**Gap between filled and empty levels and defect formation energy of point defects in crystals that contain caesium, calculated values**

The table below gives the gap between filled and empty levels and defect formation energy of 9 point defects in crystals that contain caesium, all calculated with PBE in Quantum ESPRESSO.

\begin{tabular}{lrrrr}
\hline
crystal & crystal structure & defect & gap between filled and empty levels (eV) & defect formation energy (eV) \\
\hline
CsH & CsCl type & Cs vacancy, cell of 31 atoms & 0.00 & 1.95 \\
CsAuSe & Cmcm & Cu interstitial, cell of 25 atoms & 0.00 & 2.04 \\
Cs2SnCl6 & Fm-3m & H interstitial, cell of 37 atoms & 0.00 & 1.02 \\
Cs2SrV4O12 & P4/mmm & Cs vacancy, cell of 37 atoms & 0.00 & 5.04 \\
CsSrCl3 & Cmcm & Sr vacancy, cell of 29 atoms & 0.50 & 9.47 \\
Cs5AgSe3 & P-62m & Se vacancy, cell of 26 atoms & 1.25 & 2.50 \\
Cs3As5O9 & P31m & O vacancy (2-fold site), cell of 33 atoms & 1.47 & 3.28 \\
CsLiH4SO5 & Cm & O vacancy (site 1 of 4), cell of 23 atoms & 4.37 & 3.53 \\
Cs3RbCl4 & Cmmm & Rb-on-Cs antisite (site 2 of 2), cell of 32 atoms & 4.91 & 0.10 \\
\hline
\end{tabular}

The defect formation energy does not follow the gap between filled and empty levels in any clear way in this set.

The defects are neutral, and their energies are for atoms exchanged with the pure elements.